## Computed mean nearest-neighbour distance and band gap for a set of sheets that contain indium

Listed below are the mean nearest-neighbour distance and band gap of 18 sheets that contain indium, as obtained from calculations at the PBE level with GPAW.

```
crystal	mean nearest-neighbour distance (Å)	band gap (eV)
ZnIn2S4	2.44	0.00
ScAl3In2Te6S3	2.70	0.00
InBiTe2Se	2.98	0.76
YInSe2Cl2	2.59	2.46
In4ICl3	2.92	2.03
In6Se5S	2.64	1.48
AlInO3	1.99	0.74
In4Te3Se2S	2.69	0.32
InCl3	2.56	3.79
In8TeSe4S3	2.63	1.49
InSbS3	2.66	1.01
ZnIn2O4	2.06	0.00
In4GeSnTe8	2.94	0.00
AlIn5Se6	2.60	1.57
InI3	2.96	1.88
In6Te6Se2S	2.83	0.00
GaInTeS	2.62	1.51
NbInS4	2.50	0.22
```

The mean band gap is 2.76 eV for the 3 entries that contain chlorine and 0.73 eV for all other entries. Taken across the table, band gap and mean nearest-neighbour distance vary without any evident pattern between them.